The table lists the c-axis Drude plasma energy and longitudinal speed of sound of 14 crystals of space group P4/mmm, calculated with PBEsol in VASP.

```
crystal   c-axis Drude plasma energy (eV)  longitudinal speed of sound (km/s)
NbMoSi4                               2.3                                8.30
Al3Co2Ir                              3.7                                6.43
TiAl2Rh                               3.9                                6.54
AlCo2Ir                               4.0                                5.85
Pt2WMo                                5.5                                5.34
CoPt                                  6.6                                5.07
Al2NiPt                               6.8                                5.19
TiMo3                                 7.0                                6.25
TiTa2Mo3                              7.3                                4.97
TaMo3                                 7.8                                5.84
CdPt                                  8.1                                4.01
NbVMo2                                8.2                                6.16
Nb3W                                  8.3                                4.86
PtRh                                  9.4                                5.16
```

The highest c-axis Drude plasma energy in the table belongs to PtRh (9.4 eV), the lowest to NbMoSi4 (2.3 eV). As a rule, a higher longitudinal speed of sound goes with a lower c-axis Drude plasma energy, though not in every case.

NbVMo2 and CoPt do not fit. The longitudinal speed of sound is higher for NbVMo2 (6.16 km/s against 5.07 km/s), while the c-axis Drude plasma energy of NbVMo2 is higher (8.2 eV against 6.6 eV). The longitudinal speed of sound hardly separates AlCo2Ir (5.85 km/s) from TaMo3 (5.84 km/s). Their c-axis Drude plasma energy does: 4.0 eV against 7.8 eV. The mean c-axis Drude plasma energy is 4.6 eV among the 4 crystals that contain aluminium and 7.0 eV among the rest.